## Crystals that contain aluminium and their calculated density and mean nearest-neighbour distance

Listed here are 8 crystals that contain aluminium together with their density and mean nearest-neighbour distance, which were computed with PBEsol using VASP.

| crystal | structure | density (g/cm³) | mean nearest-neighbour distance (Å) |
|---|---|---|---|
| ScAl2 | P6/mmm | 3.04 | 2.717 |
| Sc3AlN4 | P2/c | 4.29 | 2.155 |
| Al5In2 | I4/mmm | 4.54 | 2.883 |
| YSc2AlN4 | Pmmm | 4.79 | 2.173 |
| Ti3Al11W2 | P4mm | 5.52 | 2.717 |
| LaScAlN3 | P3m1 | 5.73 | 2.253 |
| Zn2AlAuTe4 | I-42m | 6.26 | 2.642 |
| Al3Ni5 | Cmmm | 6.87 | 2.427 |

Among the entries, Al5In2 has the largest mean nearest-neighbour distance at 2.883 Å, while Sc3AlN4 has the smallest, at 2.155 Å. The mean nearest-neighbour distance and the density show no clear relation to each other in this table.